The table lists the elastic constant C33, elastic constant C11, Debye temperature and bulk modulus of 14 crystals that contain zirconium. All values were calculated with SevenNet-l3i5+D3(BJ) in SevenNet.

```
crystal,structure,C33 (GPa),C11 (GPa),elastic Debye temperature (K),bulk modulus (GPa)
Ba2Zr2Ti3O12,R-3,131.9,248,468.7,117.8
Ba2ZrPbO6,P4/mmm,248.2,255,433.4,131.8
BaZrO3,I4/mcm,301.8,249,449.3,147.4
Ba2ZrSnO6,P4/mmm,293.6,289,508.4,150.9
Zr2NiPtGe2,P-4m2,215.9,204,276.8,151.3
ZrO2,P4_2/nmc,256.1,339,478.1,171.4
ZrTiZn2O6,R3,235.8,290,508.1,182.4
ZrGeO4,I4_1/amd,416.4,349,569.6,199.5
Zr2SiGeO8,I-4m2,428.3,366,611.1,206.7
ZrHfGe2O8,I-4,308.9,382,530.3,220.4
ZrHfSiGeO8,I-4,331.9,378,558.0,230.6
Zr2GeO6,P-3m1,296.8,314,500.5,239.1
Zr4HfO10,I4/mmm,455.7,357,547.3,240.3
ZrSi5N8,R-3m,502.4,522,981.4,270.1
```

The elastic constant C11 is highest for ZrSi5N8, at 522 GPa. It is lowest for Zr2NiPtGe2, at 204 GPa. The Debye temperature and the elastic constant C11 tend to rise together. A crystal with a higher Debye temperature usually has a higher elastic constant C11 too. Ba2ZrSnO6 does not fit the trend when compared with ZrO2. It has the higher Debye temperature of the two (508.4 K and 478.1 K). However, its elastic constant C11 is lower (289 GPa and 339 GPa). The 3 crystals that contain silicon have a mean elastic constant C11 of 422 GPa. For the rest, the mean is 298 GPa.